## Calculated lattice parameter a and Young's modulus of crystals of space group P4/nmm that contain antimony

The table below lists the lattice parameter a and Young's modulus of 12 crystals of space group P4/nmm that contain antimony, all calculated with PET-OMat-S in UPET.

\begin{tabular}{lrr}
\hline
crystal & a (Å) & Young's modulus (GPa) \\
\hline
Co2Sb & 3.8009 & 101.2 \\
MnFeSb & 4.0161 & 93.5 \\
ThSbTe & 4.4519 & 88.0 \\
CeMgBiSb & 4.5223 & 68.0 \\
MgScBiSb & 4.4173 & 58.5 \\
CuAuSb & 4.2608 & 54.8 \\
LiMgSb & 4.2482 & 44.8 \\
MgAgSb & 4.4411 & 43.4 \\
NaMgSb & 4.6666 & 36.1 \\
KMgSb & 4.8510 & 34.6 \\
NaCdSb & 4.6949 & 23.6 \\
NaHgSb & 4.8454 & 17.7 \\
\hline
\end{tabular}

As a rule, though not without exceptions, the crystals whose lattice parameter a is larger are those whose Young's modulus is lower. The comparison of ThSbTe with LiMgSb runs against this pattern. Although ThSbTe has a larger lattice parameter a (4.4519 Å versus 4.2482 Å), its Young's modulus of 88.0 GPa is higher than that of LiMgSb (44.8 GPa). CeMgBiSb and CuAuSb also do not follow the tendency. Of the two, CeMgBiSb has the larger lattice parameter a, 4.5223 Å against 4.2608 Å. Its Young's modulus, however, is higher, at 68.0 GPa against 54.8 GPa for CuAuSb.